Table of maximum atomic spin moments for crystals that contain iron

The data set covers 15 crystals that contain iron. Their maximum atomic spin moments are computed values, from PBEsol calculations run in FLEUR. Unlike the other columns, the mean atomic mass comes straight from the composition and involves no calculation of the crystal.

\begin{tabular}{lrr}
\hline
crystal & max. spin moment of an atom (μB) & mean atomic mass (u) \\
\hline
MnFe4B2P (I4/mcm) & 1.92 & 41.4 \\
AlFe3 (Cu3Au type) & 2.29 & 48.6 \\
AlFe2Co3 (P-3m1) & 2.75 & 52.6 \\
Fe5Co4Ni (P4/mmm) & 2.74 & 57.4 \\
MnFe2Ni5 (C222) & 2.82 & 57.5 \\
Fe2CoCu (P4/mmm) & 2.50 & 58.5 \\
Fe2Co3Pd (P3m1) & 2.54 & 65.8 \\
FeNi2Pd (Pmm2) & 3.05 & 69.9 \\
FeCoPd (P3m1) & 2.72 & 73.7 \\
FeCo2Pd2 (R3m) & 2.77 & 77.3 \\
In2FeCu4Mo (R-3m) & 2.85 & 79.5 \\
Gd2MnFeSi2 (P-4m2) & 7.04 & 80.2 \\
Fe2Ni4PdPt (Pm) & 3.03 & 81.0 \\
MnFe2Pt (P-6m2) & 2.77 & 90.4 \\
Fe2Co3Ni2Pt7 (P4mm) & 2.88 & 126.5 \\
\hline
\end{tabular}

Sorting the table by mean atomic mass shows that the maximum atomic spin moment is mostly larger where the mean atomic mass is higher, though not in every case. MnFe2Pt and FeNi2Pd go against this tendency. The mean atomic mass of MnFe2Pt is higher (90.4 u compared with 69.9 u), but its maximum atomic spin moment, at 2.77 μB, is smaller than the 3.05 μB of FeNi2Pd. At 7.04 μB, the maximum atomic spin moment of Gd2MnFeSi2 is the largest in the table, whereas that of MnFe4B2P, at 1.92 μB, is the smallest.